This table holds the effective hole mass, elastic constant C13 and effective electron mass of 6 crystals of three elements. All values were computed in the unnamed plane-wave code at the HSE06 level.

| crystal | structure | hole mass (mₑ) | C13 (GPa) | electron mass (mₑ) |
|---|---|---|---|---|
| CuBiO2 | R-3m | 1.3 | 92 | 0.429 |
| AgGaS2 | P3m1 | 0.5 | 48 | 0.339 |
| InCuO2 | R-3m | 2.4 | 102 | 0.458 |
| ZrCdN2 | P3m1 | 0.5 | 92 | 0.293 |
| ZnWN2 | P6_3/mmc | 0.6 | 131 | 0.438 |
| MgWN2 | P6_3/mmc | 0.4 | 93 | 0.418 |

Crystals with a higher elastic constant C13 mostly have a larger effective electron mass as well, though not in every case. Compare ZrCdN2 and AgGaS2: the elastic constant C13 is 92 GPa for ZrCdN2 and 48 GPa for AgGaS2, while the effective electron mass is 0.293 mₑ and 0.339 mₑ. So here the higher elastic constant C13 goes with the smaller effective electron mass. The mean elastic constant C13 is 105 GPa for the 3 crystals that contain nitrogen and 81 GPa for those that do not. With an elastic constant C13 of 92 GPa for ZrCdN2 and 93 GPa for MgWN2, the two are close in elastic constant C13. Their effective electron masses, 0.293 mₑ and 0.418 mₑ, are not. The highest elastic constant C13 in the set belongs to ZnWN2 at 131 GPa, the lowest to AgGaS2 at 48 GPa.